## Table of minimum optical phonon frequency and maximum zone-centre phonon frequency without LO shift for crystals of three elements

The table lists the minimum optical phonon frequency and maximum zone-centre phonon frequency without LO shift of 17 crystals of three elements, calculated with MACE-MPA-0 in MACE 0.3.16. The mean atomic mass requires no calculation beyond the formula.

| crystal | structure | mean atomic mass (u) | min. optical phonon at Γ (cm⁻¹) | max. phonon at Γ, no LO shift (cm⁻¹) |
|---|---|---|---|---|
| CdPbTe2 | P3m1 | 143.70 | 18 | 121.8 |
| TiAl2Co | Heusler | 40.19 | 89 | 337.0 |
| CaCd5O6 | P-62m | 58.18 | 66 | 408.6 |
| CrAuS2 | P-3m1 | 78.27 | -79 | 260.1 |
| ScTaO4 | P2_1 | 48.32 | 105 | 792.4 |
| Zr3Hf2S10 | I4/mmm | 63.42 | -70 | 289.5 |
| LaBiO3 | P-3m1 | 79.18 | 29 | 503.8 |
| Fe3Mo3Sn2 | Amm2 | 86.60 | 32 | 186.6 |
| Al4CuRh | P4/mmm | 45.73 | 97 | 346.3 |
| Zr5C2N3 | I4/mmm | 52.22 | 111 | 533.4 |
| LaAuPb | P6_3mc | 181.03 | 48 | 120.1 |
| Ni4PtSi3 | R3 | 64.26 | 58 | 370.4 |
| ZrTi3O8 | P2/m | 30.23 | -168 | 767.6 |
| SnSiO4 | Fmmm | 35.13 | -172 | 1068.5 |
| Na3Ag3P2 | Pmmm | 56.82 | -68 | 455.2 |
| Mg3CdO4 | Cm | 31.17 | 64 | 588.5 |
| YGa4N5 | C2/m | 43.78 | -146 | 596.3 |

A higher mean atomic mass generally goes with a lower maximum zone-centre phonon frequency without LO shift. Compare LaBiO3 with TiAl2Co: the mean atomic mass is 79.18 u and 40.19 u, so LaBiO3 has the higher mean atomic mass. The maximum zone-centre phonon frequency without LO shift of LaBiO3 (503.8 cm⁻¹) is nevertheless higher than that of TiAl2Co (337.0 cm⁻¹). The 6 crystals that contain oxygen have a mean maximum zone-centre phonon frequency without LO shift of 688.2 cm⁻¹. The others have a mean of 328.8 cm⁻¹. Highest value of maximum zone-centre phonon frequency without LO shift: SnSiO4, 1068.5 cm⁻¹. Lowest value: LaAuPb, 120.1 cm⁻¹. The table reports imaginary frequencies as negative values. A structure with at least one of them is not stable in the form shown.